Mean nearest-neighbour distance and formation energy computed for a set of crystals of three elements

The table lists 8 crystals of three elements with their mean nearest-neighbour distance and formation energy. We calculated these values with PBE+D3(BJ), using VASP.

| crystal | mean nearest-neighbour distance (Å) | formation energy (eV/atom) |
|---|---|---|
| Nb2Te3Se (P3m1) | 2.7221 | -0.540 |
| As2PBr (P3m1) | 2.5815 | -0.040 |
| Mg2ZnCl6 (C2/m) | 2.4804 | -1.724 |
| TaAlTe4 (P-6m2) | 2.7874 | -0.179 |
| Sn3PbO4 (Pmm2) | 2.2368 | -1.324 |
| TiNbS4 (P-3m1) | 2.4369 | -1.278 |
| Sn3Te2Se4 (P-3m1) | 2.8151 | -0.268 |
| OsI2Br2 (Cmmm) | 2.5493 | -0.301 |

The formation energy reaches its maximum of -0.040 eV/atom for As2PBr. Its minimum, -1.724 eV/atom, belongs to Mg2ZnCl6. In most cases, the crystals with a larger mean nearest-neighbour distance also have a higher formation energy. An exception appears for Sn3Te2Se4 and As2PBr. Their mean nearest-neighbour distances are 2.8151 Å and 2.5815 Å, so the mean nearest-neighbour distance of Sn3Te2Se4 is larger. Their formation energies are -0.268 eV/atom and -0.040 eV/atom, so the formation energy of Sn3Te2Se4 is lower. We separate the 3 crystals that contain tellurium from the rest. Their mean formation energy is -0.329 eV/atom, against -0.933 eV/atom for the others.